## Crystals of space group Pmm2: volumes per atom

The volumes per atom of 8 crystals of space group Pmm2 were calculated with rVV10 in the unnamed plane-wave code and are tabulated below. Mean atomic masses derive from the formulas, not from the calculations.

```
crystal     volume per atom (Å³)  mean atomic mass (u)
CdSn5Se6                   27.94                    98
AlB3P2N2                   13.73                    19
WMoSn2S8                   21.70                    64
AlBN2                      11.35                    16
TiReMo2Te8                 26.79                   121
HfTaCN                     12.15                    96
TiTaMo2O8                  11.85                    46
SrPbPI                     44.12                   113
```

The volume per atom ranges from 11.35 Å³ for AlBN2 to 44.12 Å³ for SrPbPI. Crystals with a higher mean atomic mass generally have a larger volume per atom. Although the mean atomic mass of TiReMo2Te8 is higher than that of CdSn5Se6 (121 u against 98 u), its volume per atom is smaller (26.79 Å³ against 27.94 Å³). Averaged over the 3 crystals that contain nitrogen, the volume per atom is 12.41 Å³, compared with 26.48 Å³ for the rest.